For 10 films with (0001) faces, the mean nearest-neighbour distance, ionisation energy, electron affinity and minimum direct gap were calculated with PBEsol using VASP, and the results are collected in the table below.

| crystal | crystal structure | film | mean nearest-neighbour distance (Å) | ionisation energy (eV) | electron affinity (eV) | minimum direct gap (eV) |
|---|---|---|---|---|---|---|
| Na3P(0001) | P6_3/mmc | 8.8 Å | 2.884 | 2.661 | 2.15 | 0.5 |
| CaMg2Sb2(0001) | P-3m1 | 7.5 Å | 2.856 | 4.017 | 2.59 | 1.6 |
| La2O3(0001) | P-3m1 | 12.1 Å | 2.411 | 5.548 | 1.54 | 4.0 |
| Y2O3(0001) | – | 10 Å, Y at the surface | 2.157 | 3.610 | 1.14 | 2.6 |
| LuInO3(0001) | R-3 | 9.8 Å | 2.108 | 3.844 | 1.70 | 2.1 |
| In2O3(0001) | R-3c | 12.1 Å | 2.091 | 6.388 | 5.10 | 1.3 |
| LiNbO3(0001) | R-3 | 14.2 Å | 1.922 | 6.747 | 2.78 | 4.0 |
| Ga2O3(0001) | R-3c | 11.2 Å | 1.888 | 6.924 | 4.12 | 2.8 |
| Al2O3(0001) | P3_121 | 8.3 Å | 1.710 | 6.992 | 3.51 | 3.6 |
| CO2(0001) | P3_221 | 6.1 Å | 1.319 | 9.209 | 4.20 | 5.2 |

The mean nearest-neighbour distance ranges from 1.319 Å for CO2(0001) to 2.884 Å for Na3P(0001). As a general tendency, rather than a rule, the crystals with a higher ionisation energy are those with a smaller mean nearest-neighbour distance. Compared with Y2O3(0001), CaMg2Sb2(0001) has the higher ionisation energy (4.017 eV against 3.610 eV) and nevertheless the larger mean nearest-neighbour distance (2.856 Å against 2.157 Å), contrary to the tendency.